Calculated minimum direct gaps of crystals of space group P3m1 that contain arsenic

Below are minimum direct gaps of 7 crystals of space group P3m1 that contain arsenic, calculated with LDA+SOC using GPAW. Geometries come from a prior relaxation with PBEsol. Unlike the other columns, the mean atomic mass needs no calculation beyond the formula.

```json
[
  {"crystal": "AlGa5As6", "mean atomic mass (u)": 68.76, "minimum direct gap (eV)": 0.4},
  {"crystal": "Ga2AsP", "mean atomic mass (u)": 61.34, "minimum direct gap (eV)": 0.7},
  {"crystal": "Al2GaAs3", "mean atomic mass (u)": 58.08, "minimum direct gap (eV)": 0.9},
  {"crystal": "Ga3AsP2", "mean atomic mass (u)": 57.67, "minimum direct gap (eV)": 1.0},
  {"crystal": "Al2In2AsP3", "mean atomic mass (u)": 56.43, "minimum direct gap (eV)": 1.1},
  {"crystal": "Al2Ga2AsP3", "mean atomic mass (u)": 45.16, "minimum direct gap (eV)": 1.2},
  {"crystal": "Al3AsP2", "mean atomic mass (u)": 36.30, "minimum direct gap (eV)": 2.2}
]
```

Of all entries, Al3AsP2 has the largest minimum direct gap (2.2 eV) and AlGa5As6 the smallest (0.4 eV). The order by mean atomic mass is the order by minimum direct gap turned around, without exception.